The table below lists the ionisation energy, electron affinity, mean nearest-neighbour distance and band gap of 9 single layers that contain iodine, all calculated with r2SCAN in GPAW.

\begin{tabular}{lrrrr}
\hline
crystal & ionisation energy (eV) & electron affinity (eV) & mean nearest-neighbour distance (Å) & band gap (eV) \\
\hline
InI3 & 6.7 & 4.47 & 2.94 & 2.2 \\
BiI3 & 6.8 & 3.90 & 3.10 & 2.9 \\
InI & 5.1 & 2.52 & 3.18 & 2.6 \\
KI & 6.1 & 1.23 & 3.50 & 4.8 \\
ZrI2 & 4.3 & 3.81 & 2.95 & 0.5 \\
SbAsI6 & 6.3 & 4.01 & 2.91 & 2.3 \\
NbS2I2 & 5.8 & 4.04 & 2.49 & 1.7 \\
CaI2 & 7.1 & 2.66 & 3.15 & 4.4 \\
SnI2 & 6.1 & 3.77 & 3.20 & 2.4 \\
\hline
\end{tabular}

On the whole, crystals with a larger mean nearest-neighbour distance have a smaller electron affinity, though the rule is not strict. The trend is not without exceptions. The mean nearest-neighbour distance of InI3 is larger than that of SbAsI6, 2.94 Å compared with 2.91 Å, but the electron affinity of InI3 is larger: 4.47 eV against 4.01 eV.